## Mean nearest-neighbour distance and band gap for a set of crystals of space group P-43m

Using VASP with PBEsol, I obtained mean nearest-neighbour distance and band gap for 13 crystals of space group P-43m. These are listed in the table.

| crystal | mean nearest-neighbour distance (Å) | band gap (eV) |
|---|---|---|
| MgIn4P4O | 2.337 | 0.0 |
| Ge7C | 2.235 | 0.0 |
| Zn3CuS4 | 2.276 | 0.0 |
| Al3GaBi4 | 2.748 | 0.0 |
| Zn4Te3O | 2.277 | 0.0 |
| Zn4Se3O | 2.194 | 0.2 |
| Ti3SiC4 | 1.956 | 0.6 |
| Ta4Fe4BiSb3 | 2.553 | 0.8 |
| Zn4S3O | 2.140 | 1.0 |
| Au4BrN | 2.059 | 1.0 |
| Cu4SO | 1.880 | 1.1 |
| LiPF4 | 1.849 | 3.3 |
| AlB3N4 | 1.637 | 3.4 |

- Crystals with a larger mean nearest-neighbour distance mostly have a smaller band gap.
- An exception is Ta4Fe4BiSb3: its mean nearest-neighbour distance (2.553 Å) is larger than that of Ge7C (2.235 Å), yet its band gap (0.8 eV) is larger than that of Ge7C (0.0 eV).
- Another exception concerns Zn4S3O and Ti3SiC4: Zn4S3O has the larger mean nearest-neighbour distance (2.140 Å against 1.956 Å), yet its band gap is larger than that of Ti3SiC4 (1.0 eV against 0.6 eV).
- The largest mean nearest-neighbour distance in the table belongs to Al3GaBi4 (2.748 Å), the smallest to AlB3N4 (1.637 Å).
- For the series Zn4S3O 2.140 Å, Zn4Se3O 2.194 Å, Zn4Te3O 2.277 Å, in which one element moves down its group, I find that the mean nearest-neighbour distance increases steadily.